# The outward shift of the neighbours and defect formation energy of point defects in crystals that contain tellurium

The outward shift of the neighbours and defect formation energy of 21 point defects in crystals that contain tellurium are given in the table below. None of these values is measured: each was calculated with PBE in CP2K 2026.2.

<table>
<tr><th>crystal</th><th>crystal structure</th><th>defect</th><th>mean outward shift of neighbours (Å)</th><th>defect formation energy (eV)</th></tr>
<tr><td>SrCaTeS</td><td>R3m</td><td>S-on-Te antisite, cell of 28 atoms</td><td>-0.2</td><td>-0.8</td></tr>
<tr><td>CdHg2Te2Se</td><td>P3m1</td><td>Te-on-Se antisite, cell of 24 atoms</td><td>0.1</td><td>0.0</td></tr>
<tr><td>Mg3CdTe4</td><td>P-43m</td><td>Cd-on-Mg antisite, cell of 32 atoms</td><td>0.0</td><td>0.8</td></tr>
<tr><td>Sb2TeSeS</td><td>–</td><td>Te vacancy (3-fold site), sheet, cell of 19 atoms</td><td>-0.1</td><td>1.1</td></tr>
<tr><td>Hg5Te2S3</td><td>R3m</td><td>Hg vacancy (site 5 of 5), cell of 29 atoms</td><td>-0.4</td><td>1.1</td></tr>
<tr><td>CdSnTe2</td><td>Cmmm</td><td>Sn-on-Te antisite (site 4 of 4), cell of 24 atoms</td><td>-0.1</td><td>1.2</td></tr>
<tr><td>Sb4Te5Se</td><td>–</td><td>Te vacancy (site 2 of 3), sheet, cell of 19 atoms</td><td>-0.1</td><td>1.2</td></tr>
<tr><td>InBi2SbTe6</td><td>–</td><td>Te vacancy (next to 2 Bi and 1 In), sheet, cell of 19 atoms</td><td>0.0</td><td>1.2</td></tr>
<tr><td>SbAsTe2S</td><td>–</td><td>Sb vacancy, sheet, cell of 34 atoms</td><td>0.4</td><td>1.3</td></tr>
<tr><td>Sn4PbTe5</td><td>I4/mmm</td><td>Sn vacancy (site 1 of 2), cell of 29 atoms</td><td>0.0</td><td>1.5</td></tr>
<tr><td>GeBiSbTe4</td><td>–</td><td>Te vacancy (next to 3 Bi and 3 Ge), sheet, cell of 27 atoms</td><td>-0.1</td><td>1.5</td></tr>
<tr><td>GeTe</td><td>R3m</td><td>Ge-on-Te antisite, cell of 32 atoms</td><td>-0.3</td><td>1.9</td></tr>
<tr><td>BiSbTe2Se</td><td>–</td><td>Bi vacancy, sheet, cell of 19 atoms</td><td>0.3</td><td>2.1</td></tr>
<tr><td>Pt2TeSe3</td><td>–</td><td>Pt vacancy (next to 3 Se and 3 Te), sheet, cell of 23 atoms</td><td>0.2</td><td>2.2</td></tr>
<tr><td>ZnCdTe2</td><td>P3m1</td><td>Cd vacancy, cell of 35 atoms</td><td>-0.3</td><td>2.3</td></tr>
<tr><td>Cd2TeSe</td><td>P-4m2</td><td>Te vacancy, cell of 31 atoms</td><td>-0.1</td><td>2.3</td></tr>
<tr><td>GaInTeSe</td><td>–</td><td>In vacancy, sheet, cell of 35 atoms</td><td>-0.8</td><td>2.4</td></tr>
<tr><td>NbRe3Te4S4</td><td>R3m</td><td>Te vacancy (next to 3 Re), cell of 23 atoms</td><td>0.0</td><td>2.6</td></tr>
<tr><td>Cd5TeSe4</td><td>R3m</td><td>Se vacancy (site 4 of 4), cell of 29 atoms</td><td>-0.3</td><td>2.6</td></tr>
<tr><td>Sc2GeTe4</td><td>I-4m2</td><td>Ge-on-Sc antisite (site 2 of 2), cell of 35 atoms</td><td>0.1</td><td>3.2</td></tr>
<tr><td>ScTe</td><td>P6_3/mmc</td><td>Te vacancy (site 2 of 2), cell of 31 atoms</td><td>-0.3</td><td>3.6</td></tr>
</table>

The defect formation energy is highest for the Te vacancy in ScTe, at 3.6 eV, and lowest for the S-on-Te antisite in SrCaTeS, at -0.8 eV. For these crystals, the outward shift of the neighbours and the defect formation energy seem to vary independently of each other. In these results the defects are neutral, and the energies correspond to atoms being exchanged with the pure elements.